### Table of calculated longitudinal speed of sound, minimum optical phonon frequency and transverse speed of sound: crystals of space group P3m1 that contain tungsten

The table lists the longitudinal speed of sound, minimum optical phonon frequency and transverse speed of sound of 13 crystals of space group P3m1 that contain tungsten, calculated with PBEsol in VASP.

| crystal | longitudinal speed of sound (km/s) | min. optical phonon at Γ (cm⁻¹) | transverse speed of sound (km/s) |
|---|---|---|---|
| WMoC | 6.380 | 171.27 | 3.538 |
| TaWGe | 4.331 | 67.03 | 2.141 |
| ZrWC | 5.356 | 132.54 | 2.469 |
| VWCN | 7.974 | 248.76 | 4.851 |
| HfWSi | 4.170 | 110.82 | 1.721 |
| HfWCN | 6.286 | 126.72 | 3.678 |
| HfWC | 5.178 | 118.87 | 2.775 |
| HfNbW2N4 | 6.154 | 61.22 | 3.111 |
| WMoB | 6.337 | 177.39 | 3.613 |
| Ti2TaW3 | 4.806 | 123.14 | 2.358 |
| WSi3C4 | 8.427 | 94.37 | 4.950 |
| AlWN2 | 6.608 | 171.94 | 3.385 |
| WMoSiGe | 5.884 | 162.28 | 3.251 |

The highest transverse speed of sound belongs to WSi3C4 (4.950 km/s), the lowest to HfWSi (1.721 km/s). In general, the transverse speed of sound rises with the longitudinal speed of sound, although not in every case. The tendency does not hold between AlWN2 and HfWCN: the longitudinal speed of sound is 6.608 km/s for AlWN2 and 6.286 km/s for HfWCN, but the transverse speed of sound is 3.385 km/s for AlWN2 and 3.678 km/s for HfWCN, so AlWN2 has the lower transverse speed of sound. For the 6 crystals that contain carbon, the mean transverse speed of sound comes to 3.710 km/s. The remaining crystals average 2.797 km/s.